## Crystals of space group R-3m that contain sulfur and their calculated band gaps

We consider 10 crystals of space group R-3m that contain sulfur. Their band gaps, given in the table, are results of LDA (VWN) calculations carried out in FLEUR MaX-R8.1. The crystal structures used here had previously been relaxed with PBE. It should be kept in mind that the mean atomic mass follows from the formula alone and is not a computed result.

```
crystal  band gap (eV)  mean atomic mass (u)
PbSnS2           0.000                  97.5
EuZnS2           0.000                  70.4
ZrSn3S8          0.462                  58.7
Pb2SeS           0.335                 131.4
KCrS2            0.882                  38.8
KTiS2            0.000                  37.8
NaBiS2           1.292                  74.0
MgS2             0.803                  29.5
Ge2SeS           0.000                  64.1
KBiS2            1.290                  78.0
```

No clear tendency links the mean atomic mass with the band gap in this set of crystals.